Calculation of volume per atom, density and bulk modulus for crystals that contain indium

Calculated values of the volume per atom, density and bulk modulus are reported here for 6 crystals that contain indium. All calculations were carried out in SIESTA at the revPBE+D3 level.

| crystal | volume per atom (Å³) | density (g/cm³) | bulk modulus (GPa) |
|---|---|---|---|
| GaIn3As4 (P-43m) | 27.9 | 5.31 | 54 |
| GaIn3Sb4 (P-43m) | 34.4 | 5.44 | 45 |
| GaIn2Sb3 (I-4m2) | 33.9 | 5.43 | 45 |
| GaIn2As3 (I-4m2) | 27.5 | 5.28 | 57 |
| InTe (P-6m2) | 36.4 | 5.52 | 33 |
| InSe (P-6m2) | 30.1 | 5.35 | 34 |

For InTe a density of 5.52 g/cm³ was obtained, the highest in the set, and for GaIn2As3 one of 5.28 g/cm³, the lowest. The crystals are ranked identically by density and by volume per atom.